### Longitudinal speed of sound and lattice parameter a across a set of crystals of space group P2_13

The table lists the longitudinal speed of sound and lattice parameter a of 7 crystals of space group P2_13, all calculated with r2SCAN in VASP.

```
crystal  longitudinal speed of sound (km/s)  a (Å)
IrSbTe                                4.804   6.45
IrSbSe                                4.943   6.23
AlPt                                  5.002   4.88
IrSbS                                 5.245   6.07
IrSi                                  5.372   4.74
NiSi                                  6.379   4.47
CoSi                                  7.868   4.38
```

Looking at longitudinal speed of sound, the range runs from 4.804 km/s for IrSbTe up to 7.868 km/s for CoSi. Crystals with a higher longitudinal speed of sound tend to have a smaller lattice parameter a, though not in every case.

Take IrSbS and AlPt: the longitudinal speed of sound is higher for IrSbS (5.245 km/s against 5.002 km/s), but the lattice parameter a is larger (6.07 Å against 4.88 Å). Split the table: the 3 crystals that contain silicon average 6.540 km/s in longitudinal speed of sound, the remaining ones 4.998 km/s.